For 12 crystals that contain tellurium, the mean nearest-neighbour distance, band gap and density were calculated with PBE using CP2K, and the results are collected in the table below.

| crystal | mean nearest-neighbour distance (Å) | band gap (eV) | density (g/cm³) |
|---|---|---|---|
| Ta3Te4 (P6_3/m) | 2.82 | 0.0 | 9.4 |
| HgPb2Te2Se (P-3m1) | 3.11 | 0.0 | 8.3 |
| SnPb3Te4 (Pm-3m) | 3.27 | 0.2 | 7.4 |
| Hg2TeSe (P3m1) | 2.77 | 0.0 | 7.4 |
| Sn2Pb3Te3Se2 (I4mm) | 3.02 | 0.3 | 7.0 |
| Sn2TeN (Pmm2) | 2.62 | 0.0 | 6.4 |
| GeSnSb2Te2Se3 (Cm) | 2.75 | 0.0 | 5.6 |
| Cd4Te3Se (Cm) | 2.78 | 0.4 | 5.4 |
| Al2Cu2TeSe3 (C2) | 2.46 | 0.7 | 4.8 |
| Sr2TeO (P4/mmm) | 3.10 | 1.4 | 4.4 |
| Ca2TeSe (P4/mmm) | 3.10 | 1.9 | 4.0 |
| ZrSnTeS3 (P2) | 2.49 | 1.0 | 3.5 |

In most cases, a higher density is accompanied by a smaller band gap. Compared with GeSnSb2Te2Se3, SnPb3Te4 has the higher density (7.4 g/cm³ against 5.6 g/cm³) and nevertheless the larger band gap (0.2 eV against 0.0 eV), contrary to the tendency.

As is common for PBE, the calculated band gaps are typically smaller than the measured values.